Films with (11-20) faces that contain sulfur, surface energy and mean nearest-neighbour distance

Here you find 13 films with (11-20) faces that contain sulfur, each with its surface energy and mean nearest-neighbour distance. These numbers come from PET-MAD-S 1.6 calculations run in UPET 0.3.1.

```
crystal            crystal structure    film  surface energy (J/m²)  mean nearest-neighbour distance (Å)
SnPb2TeS2(11-20)                P3m1   6.5 Å                   0.46                                2.703
Mg4TeSeS2(11-20)                P3m1  10.5 Å                   0.43                                2.469
KYS2(11-20)                     R-3m   4.0 Å                   0.61                                2.735
MgZnHgS3(11-20)                 P3m1   6.0 Å                   0.47                                2.357
Pb2TeS(11-20)                   R-3m   4.4 Å                   0.20                                2.796
AlAgS2(11-20)                   P3m1   8.7 Å                   0.41                                2.326
Zn2SeS(11-20)                   P3m1   9.7 Å                   0.41                                2.334
Nb2CS(11-20)                P6_3/mmc   6.5 Å                   2.03                                2.228
Zn3Cd2SeS4(11-20)                R3m   4.0 Å                   0.37                                2.325
CdHgS2(11-20)                   P3m1   6.2 Å                   0.34                                2.461
Zn3SeS2(11-20)                  P3m1   3.9 Å                   0.40                                2.271
Cd5Te4S(11-20)                   R3m   4.6 Å                   0.23                                2.676
Hg3Te2S(11-20)                  P3m1   6.7 Å                   0.18                                2.664
```

For these crystals, the surface energy and the mean nearest-neighbour distance appear to be unrelated. The highest surface energy in the table belongs to Nb2CS(11-20), with 2.03 J/m², and the lowest to Hg3Te2S(11-20), with 0.18 J/m².